Point defects in crystals that contain oxygen: calculated gap between filled and empty levels and maximum atomic spin moment

Below are calculated values of the gap between filled and empty levels and maximum atomic spin moment for 9 point defects in crystals that contain oxygen, obtained with LAK in VASP 6.6.1. The geometries used here come from earlier relaxations with PBE.

| crystal | crystal structure | defect | gap between filled and empty levels (eV) | max. spin moment of an atom (μB) |
|---|---|---|---|---|
| MgZnO2 | R-3m | N-doped, cell of 28 atoms | 0.397 | 0.45 |
| MgZnSi2O6 | R3 | 25% Ga | 0.000 | 0.14 |
| CeO2 | fluorite | F interstitial, cell of 25 atoms | 0.000 | 0.09 |
| Ca2WMoO8 | C2 | 12.5% N | 1.347 | 0.55 |
| MgZnW2O8 | P2 | Nb-doped, cell of 24 atoms | 0.000 | 0.14 |
| Mg5CdO6 | C2/m | Mg vacancy (site 2 of 3), cell of 35 atoms | 0.000 | 0.20 |
| Al4SiO8 | C2/m | 6.25% N | 1.641 | 0.53 |
| LiBiO3 | R-3c | 16.7% N | 0.577 | 0.75 |
| Al3GaO6 | Cm | Al vacancy (site 1 of 3), cell of 29 atoms | 0.201 | 0.73 |

Taken as a group, the 4 crystals that contain magnesium average 0.099 eV in gap between filled and empty levels, against 0.753 eV for all other entries. As a rule, though not in every case, the crystals with a larger gap between filled and empty levels are also those with a larger maximum atomic spin moment. A counterexample is Al4SiO8 with 6.25% N, whose gap between filled and empty levels (1.641 eV) is larger than that of LiBiO3 with 16.7% N (0.577 eV) but whose maximum atomic spin moment (0.53 μB) is smaller than the value for LiBiO3 with 16.7% N (0.75 μB).